I calculated the density and volume per atom of 7 crystals of space group Cmmm that contain sulfur with MACE-MPA-0, running MACE, and set out the values in the table below. The mean atomic mass in the table is not a result of the calculations. It follows directly from the chemical formula.

```
crystal   mean atomic mass (u)  density (g/cm³)  volume per atom (Å³)
RuPbS4                   72.75            5.238                23.063
NbSO                     46.99            4.897                15.932
Ge3SnS4                  58.10            4.496                21.459
VGaS4                    41.48            3.633                18.960
Sn4SeS3                  81.25            5.226                25.815
W2MoS6O3                 58.67            4.225                23.057
TaVS4                    60.02            5.250                18.985
```

By and large, volume per atom and mean atomic mass move in the same direction in this table. A counterexample: Ge3SnS4 (volume per atom 21.459 Å³, mean atomic mass 58.10 u) and TaVS4 (volume per atom 18.985 Å³, mean atomic mass 60.02 u). The volume per atom of Ge3SnS4 is larger, yet its mean atomic mass is lower. VGaS4 and TaVS4 have nearly the same volume per atom, 18.960 Å³ and 18.985 Å³, but clearly different mean atomic masses: 41.48 u and 60.02 u. Of the crystals in the table, Sn4SeS3 has the largest volume per atom, 25.815 Å³, and NbSO the smallest, 15.932 Å³.